The table below covers 14 point defects in crystals that contain nitrogen and gives the change in volume per atom, distance to the site's neighbours and density of states near the Fermi level of each. r2SCAN calculations in the unnamed code supply every value.

| crystal | crystal structure | defect | change in volume (%) | mean distance to neighbours (Å) | DOS within 0.4 eV of the Fermi level (states/eV per atom) |
|---|---|---|---|---|---|
| ZrHfCN | R3m | 25% Pb | 5.043 | 2.488 | 0.2 |
| HfTi3CN3 | R3m | Bi-doped, cell of 32 atoms | 2.826 | 2.347 | 0.3 |
| WMoN2 | P3m1 | 25% O | 2.739 | 2.352 | 0.4 |
| TiTaCN | R3m | F-doped, cell of 28 atoms | 1.377 | 2.409 | 0.4 |
| Zr2CN | R-3m | B-doped, cell of 32 atoms | 0.789 | 2.350 | 0.3 |
| Hf3CN2 | Immm | B-doped, cell of 30 atoms | 0.743 | 2.285 | 0.2 |
| Zr2Ti3N5 | R-3m | 6.67% O | 0.447 | 2.273 | 0.4 |
| MoN | P6_3/mmc | Nb-doped, −0.8% biaxial strain in the (0001) plane, cell of 32 atoms | 0.216 | 2.144 | 0.3 |
| ZrMoN2 | P-6m2 | C-doped, cell of 36 atoms | 0.143 | 2.276 | 0.4 |
| ZrHf7CN7 | Cm | O-doped, cell of 32 atoms | 0.038 | 2.330 | 0.2 |
| HfTiN2 | Pmmn | V-doped, cell of 32 atoms | -0.570 | 2.152 | 0.4 |
| AlGaPN | Pmm2 | Si-doped, cell of 32 atoms | -0.600 | 2.012 | 0.1 |
| NbN | WC type | Re-doped, cell of 36 atoms | -0.624 | 2.193 | 0.1 |
| Nb2CN | R-3m | 12.5% Ti | -1.380 | 2.186 | 0.3 |

Nb2CN with 12.5% Ti shows the smallest change in volume per atom (-1.380 %), while ZrHfCN with 25% Pb shows the largest (5.043 %). Crystals with a larger distance to the site's neighbours mostly have a larger change in volume per atom as well.

The tendency does not hold for O-doped ZrHf7CN7 and Zr2Ti3N5 with 6.67% O. Although O-doped ZrHf7CN7 has a larger distance to the site's neighbours (2.330 Å, against 2.273 Å for Zr2Ti3N5 with 6.67% O), its change in volume per atom of 0.038 % is smaller than the 0.447 % of Zr2Ti3N5 with 6.67% O. Nearly equal distances to the site's neighbours (2.347 Å for Bi-doped HfTi3CN3, 2.330 Å for O-doped ZrHf7CN7) go with clearly different changes in volume per atom (2.826 % and 0.038 %).